## Crystals that contain magnesium: mean nearest-neighbour distance, band gap and density

We calculated the mean nearest-neighbour distance, band gap and density of 10 crystals that contain magnesium. The method was PBE, and the program was VASP. The mean atomic mass is not a calculated result. It follows from the formula.

```
crystal                mean nearest-neighbour distance (Å)  band gap (eV)  density (g/cm³)  mean atomic mass (u)
Mg10InTl (C2)                                         3.15            0.0             3.36                    47
Li4MgHg3 (Im-3m)                                      2.88            0.0             7.35                    82
Mg2Mn2Te3Se (P3m1)                                    2.88            0.0             5.27                    78
MgZn (Pmmn)                                           2.85            0.0             4.03                    45
LiMgAs (half-Heusler)                                 2.69            1.4             2.95                    35
Sr2MgReS6 (Fm-3m)                                     2.57            0.0             4.30                    58
MgCo6Si3Ge3 (P-6m2)                                   2.38            0.0             6.94                    52
MgCuSeS (P3m1)                                        2.36            0.0             3.72                    50
Mg2FeB6 (C2/m)                                        1.95            0.0             3.52                    19
MgTiO3 (P4mm)                                         1.89            2.9             3.08                    24
```

Crystals with a higher density mostly have a higher mean atomic mass as well. There are exceptions. Compare Mg2FeB6 and LiMgAs: density 3.52 g/cm³ and 2.95 g/cm³, mean atomic mass 19 u and 35 u. Here the crystal with the higher density has the lower mean atomic mass, against the trend. Compared with Mg2FeB6, the crystal LiMgAs has heavier atoms. It is still less dense. The whole reason lies in the volume per atom, which is 19.90 Å³ for LiMgAs and only 8.87 Å³ for Mg2FeB6. Density is the mean atomic mass divided by that volume. The density is highest for Li4MgHg3 (7.35 g/cm³) and lowest for LiMgAs (2.95 g/cm³).

A calculated result does not mean the crystal can be made. Some of the crystals here are known only on paper.